A comparison of formation energy and lattice parameter a among crystals of the CdI2 type

The following table summarises calculated formation energy and lattice parameter a for 7 crystals of the CdI2 type, obtained with SevenNet-l3i5+D3(BJ) in SevenNet. Unlike the other columns, the mean atomic mass does not come from the calculations. It is fixed by the formula of each crystal.

| crystal | formation energy (eV/atom) | a (Å) | mean atomic mass (u) |
|---|---|---|---|
| MgCl2 | -2.002 | 3.62 | 31.74 |
| SnO2 | -1.560 | 3.22 | 50.24 |
| SnS2 | -0.541 | 3.66 | 60.94 |
| PtO2 | -0.420 | 3.15 | 75.69 |
| ZrSe2 | -1.318 | 3.75 | 83.06 |
| SnSe2 | -0.375 | 3.83 | 92.22 |
| CdI2 | -0.863 | 4.25 | 122.07 |

In these crystals, a higher mean atomic mass generally goes along with a larger lattice parameter a. The trend does not hold for every pair. For PtO2 the mean atomic mass is 75.69 u, higher than the 31.74 u of MgCl2, but the lattice parameter a of PtO2 is 3.15 Å, which is smaller than the 3.62 Å found for MgCl2. The lattice parameter a ranges from 3.15 Å for PtO2 to 4.25 Å for CdI2.